We calculated the density, lattice parameter a and formation energy of 7 crystals of space group Cmmm that contain nitrogen with PBEsol in SIESTA 5.4.2 and list the results below.

| crystal | density (g/cm³) | a (Å) | formation energy (eV/atom) |
|---|---|---|---|
| ZrRu3N4 | 9.25 | 5.671 | -0.316 |
| Nb2W2CN3 | 12.04 | 6.165 | -0.672 |
| Sc3AlN4 | 4.29 | 6.178 | -2.074 |
| Sc3GaN4 | 4.99 | 6.194 | -1.805 |
| MnCrN2F2 | 4.35 | 6.232 | -1.126 |
| Sc3InN4 | 5.48 | 6.364 | -1.727 |
| ZrHf3N4 | 12.29 | 6.390 | -2.188 |

The formation energy broadly decreases as the lattice parameter a increases across the table. One departure from this trend concerns MnCrN2F2 and Sc3AlN4. Although the lattice parameter a of MnCrN2F2 is larger (6.232 Å versus 6.178 Å), its formation energy is higher (-1.126 eV/atom versus -2.074 eV/atom). No crystal in the table exceeds ZrHf3N4 in lattice parameter a, at 6.390 Å, and none falls below ZrRu3N4, at 5.671 Å. Moving down the group gives a steady rise in lattice parameter a: Sc3AlN4 6.178 Å, Sc3GaN4 6.194 Å, Sc3InN4 6.364 Å. Although the lattice parameter a is almost equal for the two crystals (6.165 Å for Nb2W2CN3, 6.178 Å for Sc3AlN4), they differ clearly in formation energy (-0.672 eV/atom against -2.074 eV/atom).